The lattice parameter c, minimum direct gap and mean nearest-neighbour distance shown below were not measured but calculated, with LDA in Quantum ESPRESSO, for 9 crystals of space group I-42m. We should keep in mind that the mean atomic mass is fixed by the formula and is therefore not a calculated result.

<table>
<tr><th>crystal</th><th>c (Å)</th><th>minimum direct gap (eV)</th><th>mean atomic mass (u)</th><th>mean nearest-neighbour distance (Å)</th></tr>
<tr><td>CdCu2SiTe4</td><td>11.7059</td><td>0.4</td><td>97.2</td><td>2.56</td></tr>
<tr><td>AlGa2InAs4</td><td>11.4474</td><td>0.5</td><td>72.6</td><td>2.45</td></tr>
<tr><td>SrLi2GeS4</td><td>7.5552</td><td>1.8</td><td>37.8</td><td>2.36</td></tr>
<tr><td>Zn2GeS4</td><td>9.8917</td><td>2.3</td><td>47.4</td><td>2.24</td></tr>
<tr><td>Cu2HgSiS4</td><td>10.1538</td><td>0.5</td><td>60.5</td><td>2.22</td></tr>
<tr><td>NiSi3P4</td><td>10.2910</td><td>0.5</td><td>33.4</td><td>2.18</td></tr>
<tr><td>NaLaZr2O6</td><td>8.2743</td><td>3.8</td><td>44.0</td><td>2.16</td></tr>
<tr><td>Rb3TaO8</td><td>7.6449</td><td>3.6</td><td>47.1</td><td>1.83</td></tr>
<tr><td>Na3TaO8</td><td>7.4586</td><td>2.9</td><td>31.5</td><td>1.74</td></tr>
</table>

In most cases, the crystal with the larger minimum direct gap of a pair is also the one whose lattice parameter c is smaller, so one property tends to fall as the other rises. Not every pair follows the trend, however. NaLaZr2O6 has a larger minimum direct gap than SrLi2GeS4, with 3.8 eV compared with 1.8 eV, but its lattice parameter c of 8.2743 Å is larger than the 7.5552 Å of SrLi2GeS4. It can also help to split the table into groups. The 3 crystals that contain oxygen have a mean minimum direct gap of 3.4 eV, while the rest have a mean of 1.0 eV.